Computed electron affinity, mean nearest-neighbour distance and band gap of films that contain oxygen

Here you find 9 films that contain oxygen. For each of them, the electron affinity, mean nearest-neighbour distance and band gap were calculated with r2SCAN in VASP 6.6.1, and the table shows the results.

| crystal | crystal structure | film | electron affinity (eV) | mean nearest-neighbour distance (Å) | band gap (eV) |
|---|---|---|---|---|---|
| In2O3(0001) | R-3c | 4.9 Å | 4.05 | 2.031 | 1.6 |
| MgZnO2(010) | Pmc2_1 | 11.2 Å | 2.98 | 1.928 | 2.2 |
| CdTiO3(10-11) | R-3 | 4.3 Å | 3.33 | 1.885 | 2.7 |
| NaNO2(100) | Imm2 | 7.1 Å | 3.06 | 1.535 | 2.8 |
| Mg5ZnO6(010) | Cmmm | 19.0 Å | 1.41 | 2.093 | 3.0 |
| ZnSi2SnO6(001) | C2/c | 10.2 Å | 3.04 | 1.687 | 3.2 |
| SrZrO3(001) | Pnma | 8.6 Å | 1.97 | 2.123 | 4.0 |
| SrSO3(010) | P2_1/m | 7.9 Å | 1.37 | 1.728 | 4.5 |
| LuPO4(110) | I4_1/amd | 7.2 Å | 2.61 | 1.657 | 5.2 |

The electron affinity and the band gap tend to move in opposite directions in this table, although not every pair of crystals follows the pattern. NaNO2(100) and MgZnO2(010) go against this tendency. The electron affinity is 3.06 eV for NaNO2(100) and 2.98 eV for MgZnO2(010), so it is larger for NaNO2(100), but the band gap of NaNO2(100) is larger: 2.8 eV compared with 2.2 eV. The band gap ranges from 1.6 eV for In2O3(0001) to 5.2 eV for LuPO4(110).